Below are 8 crystals that contain silicon with their densities of states near the Fermi level. The values come from WC calculations run in SIESTA 5.4.2. Before these calculations, the structures had been relaxed with PBE. Unlike the other columns, the mean atomic mass needs no calculation. The formula fixes it.

| crystal | structure | mean atomic mass (u) | DOS within 0.2 eV of the Fermi level (states/eV per atom) |
|---|---|---|---|
| Mo6SiAs | Pm-3 | 85 | 0.511 |
| ZrHfSi2 | P2_1/m | 81 | 0.253 |
| TaSi2 | Cmcm | 79 | 0.418 |
| PdSi | P2_13 | 67 | 0.303 |
| VW2Si6 | Fmmm | 65 | 0.316 |
| ZrHfCo4Si4 | C2/m | 62 | 0.539 |
| NiPdSi2 | P2_1 | 55 | 0.317 |
| Ni2SiGe | P2_1/m | 55 | 0.288 |

The mean atomic mass and the density of states near the Fermi level show no clear relation in this table. At one end of the density of states near the Fermi level column stands ZrHfCo4Si4 with 0.539 states/eV per atom. At the other end stands ZrHfSi2 with 0.253 states/eV per atom.